Overview of the electron affinity and minimum direct gap of films that contain oxygen

Using the unnamed code with HSE06, I obtained the electron affinity and minimum direct gap of 9 films that contain oxygen, listed in the table below.

| crystal | crystal structure | film | electron affinity (eV) | minimum direct gap (eV) |
|---|---|---|---|---|
| SrNiO3(10-10) | P6_3mc | 9.3 Å | 2.249 | 3.407 |
| CaSnO3(11-20) | R-3 | 11.0 Å | 3.310 | 3.973 |
| Ga2O3(010) | Pbcn | 5.0 Å | 4.633 | 2.917 |
| TaGaO4(010) | P2/c | 16.7 Å | 3.695 | 4.964 |
| Li2O(010) | Pnma | 6.2 Å | 0.958 | 3.775 |
| Mg2V2O7(110) | C2/m | 15.1 Å | 4.132 | 4.501 |
| ScZrTaO6(100) | P4_2nm | 7.2 Å | 3.642 | 5.159 |
| ZnMoO4(110) | P2/c | 7.2 Å | 4.946 | 4.325 |
| HfGeO4(101) | I4_1/a | 4.4 Å | 2.904 | 5.313 |

In this table I see no clear relation between the electron affinity and the minimum direct gap. ZnMoO4(110) has the largest electron affinity in the table, at 4.946 eV, while the smallest electron affinity, 0.958 eV, belongs to Li2O(010).